Table of formation energy, density and volume per atom for crystals that contain hafnium

Please find below the formation energy, density and volume per atom of 16 crystals that contain hafnium, which I calculated with r2SCAN in VASP 6.6.1.

```
crystal       structure  formation energy (eV/atom)  density (g/cm³)  volume per atom (Å³)
Hf4PtSnC4          P3m1                       -0.35           10.238                17.449
Hf3Ti5Si8          Pmm2                       -0.49            6.548                15.841
HfTiTa4Nb2C8        P-1                       -0.84           11.407                11.210
ZrHfSiGe             Pm                       -0.84            8.646                17.786
HfTa2NbC4          C2/m                       -0.86           12.349                11.453
Hf4C3N            Pm-3m                       -1.45           13.010                12.189
Hf4TiC2N3           R3m                       -1.68           11.930                11.523
Zr3Hf4N7           R-3m                       -2.00           10.963                11.746
BaHfFe2O6           R32                       -2.38            7.203                12.069
HfTiPb2O6           R3m                       -2.71            9.217                13.273
HfSnO4           I4_1md                       -2.87            8.122                12.308
Hf2SiSnO8          Cmm2                       -3.04            7.882                11.091
HfNb2O6        P4_2/mnm                       -3.14            7.042                12.060
ZrHfTi2O8          Pmmm                       -3.53            5.886                11.602
Ba2HfTiO6          P4mm                       -3.60            7.225                13.721
SrCaHf2O6         I-42m                       -3.72            7.308                13.194
```

In the table, ZrHfSiGe has the largest volume per atom and Hf2SiSnO8 the smallest volume per atom, with values of 17.786 Å³ and 11.091 Å³ respectively. In this table, the density and the volume per atom do not appear to be related in any clear way. Density is the mean atomic mass divided by the volume per atom. With the mass in u and the volume in Å³, multiplying by 1.6605 gives the density in g/cm³. The mean volume per atom is 14.906 Å³ for the 3 crystals that contain silicon, against 12.600 Å³ for the rest.